Results for elemental crystals: volume per atom and density

This table collects calculated volume per atom and density for 17 elemental crystals, obtained with PBEsol+D3(BJ) in GPAW 26.7.0.

```
crystal  structure  volume per atom (Å³)  density (g/cm³)
Au            Cmcm                  16.8            19.48
Ag             bcc                  16.1            11.16
Ag             fcc                  15.9            11.26
Ge        I4_1/amd                  17.7             6.82
Ni             fcc                  10.2             9.53
Os             hcp                  13.5            23.33
Hf          P6/mmm                  20.7            14.30
Cu        P6_3/mmc                  11.0             9.61
Pd             bcc                  14.2            12.44
Al        P6_3/mmc                  15.6             2.87
Rh             fcc                  13.3            12.88
Ga          P2_1/m                  17.4             6.64
Al             fcc                  15.6             2.87
Li             bcc                  18.2             0.63
C          diamond                   5.6             3.59
Pb             fcc                  28.4            12.13
As           Pm-3m                  18.7             6.64
```

The volume per atom ranges from 5.6 Å³ for C to 28.4 Å³ for Pb. In this table, volume per atom and density show no clear relation. The workflow computes density as mean atomic mass over volume per atom. For mass in u and volume in Å³, the factor 1.6605 converts the result to g/cm³. Os and Rh have nearly the same volume per atom, 13.5 Å³ and 13.3 Å³, but clearly different density: 23.33 g/cm³ against 12.88 g/cm³.